Computed mean nearest-neighbour distance and layer spacing across sheets that contain selenium

The table lists the mean nearest-neighbour distance and layer spacing of 8 sheets that contain selenium, calculated with r2SCAN+D3(BJ) in the unnamed plane-wave code.

| crystal | form | mean nearest-neighbour distance (Å) | layer spacing (Å) |
|---|---|---|---|
| Bi2Sb2Te5Se | 2 layers | 3.02 | 10.375 |
| InSbTe2Se | 2 layers | 2.92 | 9.999 |
| Zr2HfSe6 | 3 layers | 2.67 | 6.173 |
| Sn4Se5S3 | 2 layers | 2.63 | 6.149 |
| SiSeS | 5 layers | 2.37 | 6.009 |
| Nb2PdSe2S4 | 2 layers | 2.43 | 5.969 |
| TiSeS | 5 layers | 2.46 | 5.910 |
| AsSe2 | 2 layers | 2.37 | 5.139 |

On the whole, the layer spacing rises with the mean nearest-neighbour distance. Compare TiSeS with SiSeS: the mean nearest-neighbour distance is 2.46 Å against 2.37 Å, so larger for TiSeS, while the layer spacing of TiSeS is smaller, 5.910 Å against 6.009 Å. Of all the entries, Bi2Sb2Te5Se has the largest layer spacing, at 10.375 Å. The smallest layer spacing, 5.139 Å, is found for AsSe2.